Minimum optical phonon frequency and product of resistivity and mean free path for a set of crystals that contain indium

The values in the table below are the minimum optical phonon frequency and product of resistivity and mean free path of 12 crystals that contain indium, calculated with PBEsol using the unnamed code.

| crystal | structure | min. optical phonon at Γ (cm⁻¹) | resistivity × mean free path (×10⁻¹⁶ Ω m²) |
|---|---|---|---|
| SrMg2InSn | I4mm | 70 | 24.815 |
| In2CuIr | P4/mmm | 93 | 12.651 |
| In4NiAg | P4/mmm | 74 | 10.868 |
| YIn3 | Cu3Au type | 94 | 10.772 |
| In4NiAu | P4/mmm | 76 | 10.731 |
| In2Co | P4/mmm | 82 | 10.573 |
| In3Ir2 | P-3m1 | 91 | 10.464 |
| InCuSn | R-3m | 57 | 10.314 |
| In4NiCu | P4/mmm | 74 | 9.887 |
| InAg | P-3m1 | 35 | 8.909 |
| InCuAu2 | P4/mmm | 50 | 8.674 |
| In3Au | Pmm2 | 11 | 7.199 |

Of all the crystals in the table, SrMg2InSn has the largest product of resistivity and mean free path, at 24.815 ×10⁻¹⁶ Ω m², while In3Au has the smallest, at 7.199 ×10⁻¹⁶ Ω m². The product of resistivity and mean free path and the minimum optical phonon frequency broadly go together here, so that a larger product of resistivity and mean free path usually comes with a higher minimum optical phonon frequency. An example that does not follow the pattern is SrMg2InSn, whose product of resistivity and mean free path of 24.815 ×10⁻¹⁶ Ω m² exceeds the 10.464 ×10⁻¹⁶ Ω m² of In3Ir2, while the minimum optical phonon frequency of SrMg2InSn (70 cm⁻¹) is lower than that of In3Ir2 (91 cm⁻¹).